## Table of lattice parameter a, density of states near the Fermi level and formation energy for crystals of the CsCl type

The following data cover 11 crystals of the CsCl type. For each, the table gives the lattice parameter a, density of states near the Fermi level and formation energy, calculated with rSCAN in GPAW 26.7.0.

| crystal | a (Å) | DOS within 0.2 eV of the Fermi level (states/eV per atom) | formation energy (eV/atom) |
|---|---|---|---|
| LaHg | 3.9111 | 1.375 | -0.561 |
| VRe | 3.0234 | 0.455 | -0.413 |
| LaZn | 3.7516 | 1.006 | -0.321 |
| CoSi | 2.7721 | 0.359 | -0.298 |
| NbMo | 3.2145 | 0.562 | -0.136 |
| VMo | 3.0567 | 0.673 | -0.135 |
| LaMg | 3.9817 | 1.023 | -0.131 |
| VCr | 2.8969 | 0.966 | 0.054 |
| AuPt | 3.2124 | 0.776 | 0.123 |
| CuSi | 2.9859 | 0.374 | 0.430 |
| AuIr | 3.1776 | 0.921 | 0.670 |

Broadly, the lattice parameter a follows the density of states near the Fermi level: a higher density of states near the Fermi level mostly goes with a larger lattice parameter a. Compare VCr with NbMo: the density of states near the Fermi level of VCr is higher (0.966 states/eV per atom against 0.562 states/eV per atom), while its lattice parameter a is smaller (2.8969 Å against 3.2145 Å). This runs against the tendency. A mean density of states near the Fermi level of 1.135 states/eV per atom is found for the 3 crystals that contain lanthanum, against 0.636 states/eV per atom for all other crystals in the table.